For 13 crystals with the half-Heusler structure, the mean nearest-neighbour distance and band gap were calculated with r2SCAN using GPAW 26.7.0, and the results are collected in the table below.

| crystal | mean nearest-neighbour distance (Å) | band gap (eV) |
|---|---|---|
| NiPdSi | 2.409 | 0.00 |
| ZnAgP | 2.583 | 0.00 |
| MgZnSi | 2.624 | 0.00 |
| InIrP | 2.624 | 0.00 |
| ZnAuAs | 2.669 | 0.00 |
| HgPtSi | 2.671 | 0.00 |
| CdCuSb | 2.732 | 0.00 |
| LiMgSb | 2.745 | 0.00 |
| LiMgHg | 2.747 | 0.00 |
| ZrTeO | 2.752 | 0.88 |
| HfPdPb | 2.775 | 0.36 |
| MgScGa | 2.797 | 0.15 |
| PbClF | 2.832 | 4.28 |

The mean nearest-neighbour distance and the band gap broadly move together. A crystal with a larger mean nearest-neighbour distance will usually have a larger band gap, though not always. Compare MgScGa with ZrTeO: MgScGa has the larger mean nearest-neighbour distance (2.797 Å against 2.752 Å) but the smaller band gap (0.15 eV against 0.88 eV). PbClF has the largest mean nearest-neighbour distance in the table, at 2.832 Å, whereas the smallest mean nearest-neighbour distance belongs to NiPdSi, at 2.409 Å.